## Calculated mean nearest-neighbour distance, shear modulus, band gap and bulk modulus in crystals of space group C2/m

This table covers 10 crystals of space group C2/m. For each crystal it gives mean nearest-neighbour distance, shear modulus, band gap and bulk modulus, as calculated with LDA in SIESTA.

| crystal | mean nearest-neighbour distance (Å) | shear modulus (GPa) | band gap (eV) | bulk modulus (GPa) |
|---|---|---|---|---|
| PtSnS4 | 2.42 | 30.3 | 0.2 | 48.5 |
| ZnNiPt2 | 2.60 | 91.1 | 0.0 | 257.0 |
| Mg2SiGeO6 | 1.87 | 109.4 | 3.6 | 201.5 |
| Te | 3.16 | 10.7 | 0.0 | 60.8 |
| In2SeS | 2.60 | 20.6 | 0.3 | 42.9 |
| Sr2ZrSnO6 | 2.14 | 73.7 | 3.8 | 169.5 |
| BiSbSe3 | 2.74 | 20.0 | 0.0 | 44.2 |
| W2Te3Se | 2.63 | 43.4 | 0.6 | 54.9 |
| TiNbMo2 | 2.69 | 63.9 | 0.0 | 221.7 |
| NiCu7 | 2.46 | 73.2 | 0.0 | 207.8 |

The table shows a tendency. As the shear modulus grows, the mean nearest-neighbour distance mostly falls. Compare ZnNiPt2 with PtSnS4. The shear modulus of ZnNiPt2 is higher: 91.1 GPa against 30.3 GPa. The mean nearest-neighbour distance of ZnNiPt2 is larger: 2.60 Å against 2.42 Å. TiNbMo2 and In2SeS form another exception. TiNbMo2 has the higher shear modulus of the two, at 63.9 GPa against 20.6 GPa. Its mean nearest-neighbour distance, however, is larger than that of In2SeS, at 2.69 Å against 2.60 Å. The 3 crystals that contain selenium have a mean shear modulus of 28.0 GPa. For the others the mean is 64.6 GPa.